## Data on films that contain aluminium: density of states near the Fermi level, band gap and surface energy

All density of states near the Fermi level, band gap and surface energy values for the 6 films that contain aluminium below were calculated in VASP at the PBE level.

| crystal | crystal structure | film | DOS within 0.2 eV of the Fermi level (states/eV per atom) | band gap (eV) | surface energy (J/m²) |
|---|---|---|---|---|---|
| Li3Al2(0001) | R-3m | 9.4 Å | 0.450 | 0.00 | 1.9 |
| MgAl2Cu(001) | Cmcm | 3.6 Å | 0.825 | 0.00 | 1.4 |
| Al2Cu(110) | Immm | 11.3 Å | 0.361 | 0.00 | 0.7 |
| AlGaAu(110) | half-Heusler | 10.8 Å | 0.371 | 0.00 | 0.9 |
| Lu2Al2InAs(010) | Amm2 | 8.4 Å | 0.331 | 0.00 | 0.6 |
| AlPt(110) | P4/mmm | 13.7 Å | 0.333 | 0.00 | 0.8 |

In general, a higher density of states near the Fermi level goes along with a higher surface energy in this set. MgAl2Cu(001) and Li3Al2(0001) go against this: MgAl2Cu(001) has the higher density of states near the Fermi level of the two (0.825 states/eV per atom against 0.450 states/eV per atom), yet its surface energy is lower (1.4 J/m² against 1.9 J/m²). Among the entries, Li3Al2(0001) has the highest surface energy at 1.9 J/m², while Lu2Al2InAs(010) has the lowest, at 0.6 J/m².